## Density of states near the Fermi level and distance to the site's neighbours of point defects in crystals that contain vanadium

The table below gives the density of states near the Fermi level and distance to the site's neighbours for 10 point defects in crystals that contain vanadium. All numbers come from PBE calculations run in Quantum ESPRESSO.

```
crystal  crystal structure                                           defect  DOS within 0.4 eV of the Fermi level (states/eV per atom)  mean distance to neighbours (Å)
ZrV2           cubic Laves                                         6.25% Ta                                                       1.77                             2.70
V                      bcc                       Ta-doped, cell of 32 atoms                                                       1.62                             2.67
VAl                 P4/mmm                                           25% Ga                                                       0.75                             2.72
V3CN2                P-3m1                        B-doped, cell of 24 atoms                                                       0.71                             2.10
VSe2                     –                                  7.14% Br, sheet                                                       0.56                             2.66
VMn              CsCl type                                         6.25% Mo                                                       0.55                             2.54
VMoC                    Cm  25% Nb, +1% biaxial strain in the (11-20) plane                                                       0.50                             2.13
VO2                 rutile                                           25% Cr                                                       0.45                             1.95
V2B3                  Cmcm                                          8.33% C                                                       0.44                             1.67
ScVC2                 R-3m                                           25% Ti                                                       0.30                             2.21
```

Of all crystals in the table, VAl with 25% Ga has the largest distance to the site's neighbours, at 2.72 Å. V2B3 with 8.33% C has the smallest distance to the site's neighbours, at 1.67 Å. The columns for distance to the site's neighbours and density of states near the Fermi level show a trend. The density of states near the Fermi level mostly increases as the distance to the site's neighbours increases.

Comparing VMn with 6.25% Mo and B-doped V3CN2 shows an exception. The distance to the site's neighbours is larger for VMn with 6.25% Mo (2.54 Å) than for B-doped V3CN2 (2.10 Å). The density of states near the Fermi level, however, is lower for VMn with 6.25% Mo (0.55 states/eV per atom) than for B-doped V3CN2 (0.71 states/eV per atom). Compare ZrV2 with 6.25% Ta and VSe2 with 7.14% Br. Their distance to the site's neighbours is almost the same, 2.70 Å and 2.66 Å. Their density of states near the Fermi level is not, with 1.77 states/eV per atom for ZrV2 with 6.25% Ta and 0.56 states/eV per atom for VSe2 with 7.14% Br.